Electron affinity, minimum direct gap and ionisation energy computed for films that contain sulfur

The table below lists the electron affinity, minimum direct gap and ionisation energy of 8 films that contain sulfur, calculated with PBEsol in VASP.

| crystal | crystal structure | film | electron affinity (eV) | minimum direct gap (eV) | ionisation energy (eV) |
|---|---|---|---|---|---|
| K2HfSb2S6(10-10) | P-3 | 17.6 Å | 2.6 | 1.6 | 4.2 |
| Pb4TeSe2S(110) | P4mm | 9.2 Å | 3.9 | 0.5 | 4.4 |
| Pb5Se4S(110) | I4/mmm | 12.1 Å | 3.6 | 0.8 | 4.4 |
| GeS(11-20) | R3m | 9.4 Å | 4.0 | 0.8 | 4.7 |
| Hg4TeSeS2(010) | Cm | 10.8 Å | 4.8 | 0.4 | 5.3 |
| Li2LuBiS4(010) | C2/m | 7.7 Å | 3.1 | 2.4 | 5.4 |
| Mg2Zn3Se2S3(11-20) | R3m | 5.9 Å | 3.4 | 2.6 | 6.0 |
| ZnS(11-20) | wurtzite | 9.5 Å | 3.5 | 2.6 | 6.1 |

The electron affinity ranges from 2.6 eV for K2HfSb2S6(10-10) to 4.8 eV for Hg4TeSeS2(010). For most of the crystals, a larger electron affinity goes together with a smaller minimum direct gap.

Not all crystals follow this pattern. The electron affinity is larger for ZnS(11-20) (3.5 eV) than for K2HfSb2S6(10-10) (2.6 eV), whereas the minimum direct gap of ZnS(11-20) (2.6 eV) is larger than that of K2HfSb2S6(10-10) (1.6 eV). For the 4 crystals that contain selenium, the mean electron affinity amounts to 3.9 eV. The remaining crystals average 3.3 eV.